# Band gaps in a set of crystals of space group P1 that contain nitrogen

We calculated the band gaps of 7 crystals of space group P1 that contain nitrogen with PBE in the unnamed code, and the table collects the results. The mean atomic mass is not a result of the calculations. It follows from the formula. With PBE, calculated band gaps tend to fall below the measured values.

| crystal | band gap (eV) | mean atomic mass (u) |
|---|---|---|
| Sc5Al11N16 | 3.4 | 23.30 |
| GaN | 1.6 | 41.87 |
| H4C6NClO2 | 3.2 | 11.25 |
| Sc2NbV6Al3N12 | 0.0 | 30.73 |
| Si3N | 0.0 | 24.57 |
| YAl3N4 | 2.8 | 28.23 |
| HfTiTaWN4 | 0.0 | 80.90 |

The mean atomic mass and the band gap tend to move in opposite directions: a higher mean atomic mass usually means a smaller band gap. GaN and Si3N go against this tendency: GaN has the higher mean atomic mass (41.87 u against 24.57 u), yet its band gap, 1.6 eV, is larger than that of Si3N, 0.0 eV.